For 10 crystals that contain indium, the table gives the density, mean nearest-neighbour distance and bulk modulus as calculated with PBEsol. The calculations were run in the unnamed code. The mean atomic mass in the table is not a result of the calculations. It follows directly from the formula.

| crystal | structure | density (g/cm³) | mean nearest-neighbour distance (Å) | mean atomic mass (u) | bulk modulus (GPa) |
|---|---|---|---|---|---|
| Mg4Al3In | R-3m | 3.018 | 3.00 | 37 | 52.31 |
| Cs2InAgBr3Cl3 | Cmcm | 4.541 | 2.82 | 83 | 24.85 |
| AlGa2InSbAs3 | Cm | 5.096 | 2.50 | 78 | 59.53 |
| In6Sb2AsP3 | P3m1 | 5.288 | 2.61 | 92 | 54.24 |
| In5SbAs3P | R3m | 5.477 | 2.63 | 95 | 53.91 |
| GaIn3Sb3P | Pmm2 | 5.490 | 2.67 | 101 | 49.52 |
| Y4InN5 | R-3m | 6.439 | 2.40 | 54 | 171.73 |
| In4C3 | R-3m | 7.031 | 2.22 | 71 | 107.05 |
| In3Ag3Te5Se | Cm | 7.562 | 2.85 | 115 | 62.54 |
| LuIn3 | Cu3Au type | 9.324 | 3.20 | 130 | 62.93 |

Looking down the columns, the crystals with the higher density usually also have the higher bulk modulus. GaIn3Sb3P and AlGa2InSbAs3 go against this. The density of GaIn3Sb3P is higher (5.490 g/cm³ against 5.096 g/cm³), but its bulk modulus is lower than that of AlGa2InSbAs3 (49.52 GPa against 59.53 GPa).